Each row is one of 13 films with (11-20) faces. The columns hold the minimum direct gap and electron affinity. We calculated them in VASP 6.6.1 with r2SCAN. We did not relax the structures with the same method. That step was done with LDA.

| crystal | crystal structure | film | minimum direct gap (eV) | electron affinity (eV) |
|---|---|---|---|---|
| LiNbO3(11-20) | R3c | 7.6 Å | 3.051 | 4.4 |
| Ga2In2As3P(11-20) | R3m | 10.2 Å | 1.342 | 4.1 |
| Hg2TeSe(11-20) | P3m1 | 6.6 Å | 1.380 | 4.1 |
| Al2AsP(11-20) | P3m1 | 9.8 Å | 2.109 | 3.8 |
| InSb(11-20) | wurtzite | 11.4 Å | 1.248 | 3.7 |
| MgZn3CdS5(11-20) | R3m | 5.8 Å | 3.109 | 3.2 |
| SrAgAs(11-20) | P6_3/mmc | 8.9 Å | 0.563 | 3.1 |
| MgZnO2(11-20) | R3m | 4.8 Å | 2.462 | 3.1 |
| LiBSe2(11-20) | P3m1 | 8.8 Å | 1.598 | 3.1 |
| MgZnSe2(11-20) | R3m | 4.0 Å | 3.320 | 3.0 |
| Mg2SeS(11-20) | R3m | 10.1 Å | 3.620 | 2.8 |
| NaSnP(11-20) | P6_3mc | 7.7 Å | 1.312 | 2.5 |
| YScAlN3(11-20) | P3m1 | 9.5 Å | 1.613 | 1.9 |

Of all crystals here, Mg2SeS(11-20) has the largest minimum direct gap: 3.620 eV. SrAgAs(11-20) has the smallest minimum direct gap: 0.563 eV. There is no clear link between the minimum direct gap and the electron affinity here.